# Maximum zone-centre phonon frequency without LO shift, density and elastic constant C11 of crystals that contain yttrium

For this table I ran the unnamed code with PBE on 9 crystals that contain yttrium and took their maximum zone-centre phonon frequency without LO shift, density and elastic constant C11 from the output. The mean atomic mass is not something I calculated. It follows directly from the formula.

\begin{tabular}{lrrrrr}
\hline
crystal & structure & mean atomic mass (u) & max. phonon at Γ, no LO shift (cm⁻¹) & density (g/cm³) & C11 (GPa) \\
\hline
YScPb & I4/mmm & 113.69 & 211.39 & 6.861 & 91.6 \\
YAlIn2N4 & I4/mmm & 50.19 & 578.15 & 6.658 & 249.7 \\
YGa2N3 & P-3m1 & 45.06 & 597.74 & 6.552 & 320.9 \\
YTe & rock salt & 108.25 & 165.04 & 6.125 & 156.0 \\
YScAlBiO6 & R3 & 46.58 & 629.18 & 6.072 & 264.5 \\
Y2ScInN4 & R-3m & 49.20 & 567.49 & 6.060 & 323.9 \\
LuYAl2O6 & P-3m1 & 41.38 & 818.03 & 5.820 & 256.2 \\
YSc3AlN5 & R3m & 32.08 & 652.56 & 4.624 & 369.9 \\
Y2Sc6CN & Fm-3m & 47.36 & 298.99 & 3.836 & 97.8 \\
\hline
\end{tabular}

The spread in elastic constant C11 is set by YSc3AlN5, at 369.9 GPa, and YScPb, at 91.6 GPa. I see a general trend: a higher elastic constant C11 usually comes with a lower mean atomic mass. An exception I noticed is Y2ScInN4: its elastic constant C11 of 323.9 GPa is above the 256.2 GPa of LuYAl2O6, but its mean atomic mass, 49.20 u, is higher than the 41.38 u I get for LuYAl2O6. A further case is YAlIn2N4 compared with Y2Sc6CN. With 249.7 GPa against 97.8 GPa, YAlIn2N4 has a higher elastic constant C11, though its mean atomic mass is higher, at 50.19 u for YAlIn2N4 and 47.36 u for Y2Sc6CN. If I take only the 4 crystals that contain aluminium, the elastic constant C11 averages 285.1 GPa. The others average 198.0 GPa.